### Calculated formation energy and band gap of crystals of space group P4/mmm that contain bromine

Using PBEsol in CP2K 2026.2, we obtain the formation energy and band gap of 7 crystals of space group P4/mmm that contain bromine. The table below lists the results. The mean atomic mass is given by the formula and is not a calculated result.

| crystal | formation energy (eV/atom) | mean atomic mass (u) | band gap (eV) |
|---|---|---|---|
| Cs2InAgBr6 | -1.30 | 96.79 | 0.0 |
| Cs2AgSbBr6 | -1.20 | 97.49 | 0.0 |
| Cs2AgBiBr6 | -1.23 | 106.21 | 0.0 |
| CsSnI2Br | -1.24 | 117.06 | 0.3 |
| Cs2SnPbBr6 | -1.44 | 107.12 | 1.0 |
| SrCa2AsBr3 | -1.85 | 68.92 | 1.2 |
| Sr2CaAsBr3 | -1.86 | 75.71 | 1.3 |

On the whole, the band gap falls as the formation energy rises, with some exceptions. CsSnI2Br and Cs2InAgBr6 go against this tendency: CsSnI2Br has the higher formation energy (-1.24 eV/atom against -1.30 eV/atom), yet its band gap is larger (0.3 eV against 0.0 eV). Averaged over the 3 crystals that contain silver, the band gap is 0.0 eV, compared with 0.9 eV for the rest.